Computed mean nearest-neighbour distance and formation energy of crystals of space group P3m1

Using MACE-MPA-0+D3(BJ) within MACE 0.3.16, we calculated the mean nearest-neighbour distance and formation energy of 10 crystals of space group P3m1. The results are collected in the table.

```
crystal     mean nearest-neighbour distance (Å)  formation energy (eV/atom)
YAl2N3                                   1.9554                      -1.290
AlGaIn2N4                                1.9723                      -0.479
Ga2InN3                                  1.9867                      -0.374
Zn2CdO3                                  2.0127                      -1.392
Zn5CdS6                                  2.3425                      -0.823
MgZnHg2S4                                2.4419                      -0.669
Al2SbAs                                  2.5015                      -0.223
Cd4Pb2SeS5                               2.6265                      -0.547
Cd4HgSe5                                 2.6605                      -0.503
In2Se2S                                  2.6648                      -0.567
```

Of all entries, In2Se2S shows the largest mean nearest-neighbour distance, 2.6648 Å, whereas the mean nearest-neighbour distance of YAl2N3, 1.9554 Å, is the smallest. The present results reveal no clear association between mean nearest-neighbour distance and formation energy.